Maximum gap near the Fermi level, defect formation energy and outward shift of the neighbours of point defects in crystals that contain aluminium

The table below lists the maximum gap near the Fermi level, defect formation energy and outward shift of the neighbours of 8 point defects in crystals that contain aluminium, calculated with PBEsol in VASP 6.6.1.

| crystal | crystal structure | defect | max. gap near the Fermi level (eV) | defect formation energy (eV) | mean outward shift of neighbours (Å) |
|---|---|---|---|---|---|
| AlInO3 | C2/m | In-on-Al antisite, cell of 30 atoms | 2.3 | 4.24 | 0.224 |
| GaAlN2 | C222 | Al vacancy, −1.5% biaxial strain in the (110) plane, cell of 31 atoms | 2.1 | 9.42 | 0.198 |
| Al4Sb2AsP | R3m | Sb-on-P antisite, cell of 32 atoms | 0.3 | 0.72 | 0.179 |
| Al2SbAs | P-4m2 | Sb-on-As antisite, cell of 32 atoms | 0.7 | 0.57 | 0.152 |
| YAl4GaN6 | Cm | Ga-on-Al antisite (site 4 of 4), cell of 36 atoms | 2.6 | 1.81 | 0.045 |
| AlGa6As7 | R3m | Al-on-Ga antisite (site 1 of 6), cell of 42 atoms | 0.6 | -0.21 | 0.004 |
| ScAlCu2O4 | C2/m | Al-on-Sc antisite, cell of 32 atoms | 2.0 | 1.14 | -0.143 |
| Al2Se3 | Cc | Se vacancy (site 1 of 3), cell of 29 atoms | 1.8 | 0.64 | -0.394 |

There is a general trend for the defect formation energy and the maximum gap near the Fermi level to rise together, although it does not hold for every crystal. Compare the Al vacancy in GaAlN2 and the Ga-on-Al antisite in YAl4GaN6. The defect formation energy of the Al vacancy in GaAlN2 (9.42 eV) is higher than that of the Ga-on-Al antisite in YAl4GaN6 (1.81 eV), but the maximum gap near the Fermi level of the Al vacancy in GaAlN2 (2.1 eV) is smaller than that of the Ga-on-Al antisite in YAl4GaN6 (2.6 eV). The defect formation energy ranges from -0.21 eV for the Al-on-Ga antisite in AlGa6As7 to 9.42 eV for the Al vacancy in GaAlN2. The 3 crystals that contain arsenic have a mean defect formation energy of 0.36 eV, compared with 3.45 eV for the rest.

Here the defects carry no charge, and the energies refer to atoms taken from or given to the pure elements.